**A table of surface energy, electron affinity and minimum direct gap for films that contain phosphorus**

Every value in the table below is a calculated one: VASP was used with PBEsol to obtain the surface energy, electron affinity and minimum direct gap of 10 films that contain phosphorus.

| crystal | crystal structure | film | surface energy (J/m²) | electron affinity (eV) | minimum direct gap (eV) |
|---|---|---|---|---|---|
| B3P2N(100) | Imm2 | 7.5 Å | 1.35 | 4.80 | 1.1 |
| Al3AsP2(100) | Imm2 | 5.9 Å | 0.98 | 5.22 | 0.5 |
| ZnAlPS(11-20) | R3m | 5.7 Å | 0.80 | 4.58 | 1.2 |
| AlInP2(010) | Cm | 8.0 Å | 0.72 | 3.78 | 1.8 |
| InBSbP(11-20) | P3m1 | 7.8 Å | 0.52 | 4.00 | 1.0 |
| In6SbAs2P3(10-10) | P31m | 12.8 Å | 0.50 | 4.11 | 0.8 |
| Al2GaP2N(11-20) | P3m1 | 3.6 Å | 0.47 | 3.85 | 1.8 |
| Ga3InSb2AsP(010) | Cm | 4.2 Å | 0.46 | 3.78 | 1.5 |
| GaTlAsP(11-20) | R3m | 4.1 Å | 0.44 | 4.02 | 1.4 |
| GeSnPCl(11-20) | R3m | 7.8 Å | 0.36 | 4.23 | 0.5 |

It helps to split the table in two. Of the crystals, 3 contain gallium, and their mean minimum direct gap is 1.6 eV, whereas the other crystals have a mean of 1.0 eV. If you sort the table by minimum direct gap, you will find that a larger minimum direct gap generally means a smaller electron affinity. Look at B3P2N(100) and In6SbAs2P3(10-10) to see that the rule is not strict: B3P2N(100) has a larger minimum direct gap (1.1 eV against 0.8 eV), but a larger electron affinity (4.80 eV against 4.11 eV).